Films that contain oxygen, with calculated minimum direct gap, electron affinity and ionisation energy

This entry recorded the minimum direct gap, electron affinity and ionisation energy of 6 films that contain oxygen. All values were calculated at the revPBE+D3 level with GPAW. Before these calculations, all structures had been relaxed using PBE.

| crystal | crystal structure | film | minimum direct gap (eV) | electron affinity (eV) | ionisation energy (eV) |
|---|---|---|---|---|---|
| SiGeO4(010) | P2_1/c | 8.7 Å | 2.71 | 5.359 | 8.1 |
| GeSnO4(100) | Cmmm | 13.1 Å | 0.72 | 7.122 | 7.8 |
| CaMgSn2O6(0001) | – | 10 Å, Ca at the surface | 2.60 | 0.965 | 3.4 |
| MgZnSn2O6(0001) | – | 10 Å, Zn at the surface | 2.56 | 4.165 | 6.7 |
| MgSnO3(0001) | – | 10 Å, Mg at the surface | 3.12 | 2.926 | 5.9 |
| MgCdSn2O6(0001) | – | 10 Å, Cd at the surface | 2.15 | 3.460 | 5.6 |

The crystals with the larger electron affinity generally also had the higher ionisation energy. Compared with SiGeO4(010), GeSnO4(100) had a larger electron affinity, 7.122 eV against 5.359 eV, but a lower ionisation energy, 7.8 eV against 8.1 eV, contrary to the tendency. No crystal in the table exceeded GeSnO4(100) in electron affinity, which came to 7.122 eV, and none fell below CaMgSn2O6(0001), at 0.965 eV.